## Crystals of three elements: elastic constant C13 and maximum zone-centre phonon frequency without LO shift

For 10 crystals of three elements, the elastic constant C13 and maximum zone-centre phonon frequency without LO shift were calculated with MACE-MPA-0, using MACE, and the results are collected in the following table.

| crystal | structure | C13 (GPa) | max. phonon at Γ, no LO shift (cm⁻¹) |
|---|---|---|---|
| Zn2CuO3 | I-4m2 | 112.54 | 473 |
| In2Fe3Mo3 | R-3m | 116.65 | 224 |
| Pt6TeSe5 | R32 | 89.14 | 179 |
| Na2AgI3 | P-3m1 | 13.96 | 184 |
| CrPtSe2 | P-3m1 | 64.58 | 176 |
| InCoCu | P3m1 | 75.19 | 195 |
| Ga2CdO4 | I-4 | 59.94 | 678 |
| HfSi5N8 | R-3m | 105.66 | 930 |
| LiBiO3 | R-3 | 13.40 | 558 |
| FeCo3Pt4 | P-4m2 | 191.22 | 224 |

No clear relation between the maximum zone-centre phonon frequency without LO shift and the elastic constant C13 is evident in this table.